**Table of Young's modulus and formation energy for crystals of three elements**

The following entries cover 8 crystals of three elements. Their Young's modulus and formation energy are calculated values, obtained with r2SCAN+D4 in VASP.

\begin{tabular}{lrrr}
\hline
crystal & structure & Young's modulus (GPa) & formation energy (eV/atom) \\
\hline
K4ICl3 & Pm-3m & 23.3 & -2.107 \\
K2IBr & P4/mmm & 21.8 & -1.926 \\
K4SeS & R-3m & 23.9 & -1.275 \\
CsKSe & half-Heusler & 12.5 & -1.230 \\
CsKS & half-Heusler & 13.4 & -1.216 \\
CdH2O2 & P-3m1 & 68.8 & -1.185 \\
CsKTe & half-Heusler & 10.8 & -1.171 \\
InB3N4 & P-43m & 382.4 & -0.355 \\
\hline
\end{tabular}

At one end of the range stands InB3N4, with a Young's modulus of 382.4 GPa. At the other stands CsKTe, with 10.8 GPa. The Young's modulus and the formation energy show no clear relation in this table. The Young's modulus decreases steadily along the series CsKS 13.4 GPa, CsKSe 12.5 GPa, CsKTe 10.8 GPa, in which one element is replaced by the next below it in its group.